PET-OMat-S calculations in UPET supplied the lattice parameter a, elastic constant C13, transverse speed of sound and shear modulus of the 8 crystals of space group I-42m that contain tellurium in the following table.

```
crystal     a (Å)  C13 (GPa)  transverse speed of sound (km/s)  shear modulus (GPa)
LiGa2CuTe4   6.12      28.34                               1.9                 18.4
Cu2HgGeTe4   6.25      37.89                               1.7                 18.4
Zn2AlAgTe4   6.30      34.11                               1.9                 18.4
CdCu2PbTe4   6.34      36.41                               1.5                 13.3
Li2CdGeTe4   6.36      19.35                               1.6                 11.8
Ag2HgSiTe4   6.40      32.24                               1.5                 13.7
NaZn2AlTe4   6.50      28.04                               1.7                 12.3
GaAgHg2Te4   6.54      29.44                               1.5                 14.7
```

Sorting the table by lattice parameter a shows the transverse speed of sound decreasing for the most part. NaZn2AlTe4 and CdCu2PbTe4 do not fit the pattern. With 6.50 Å, NaZn2AlTe4 has a larger lattice parameter a than CdCu2PbTe4 with 6.34 Å, yet the transverse speed of sound of NaZn2AlTe4 (1.7 km/s) is higher than that of CdCu2PbTe4 (1.5 km/s). GaAgHg2Te4 shows the largest lattice parameter a in the table (6.54 Å), LiGa2CuTe4 the smallest (6.12 Å). A mean lattice parameter a of 6.24 Å is found for the 3 crystals that contain copper, and of 6.42 Å for the rest.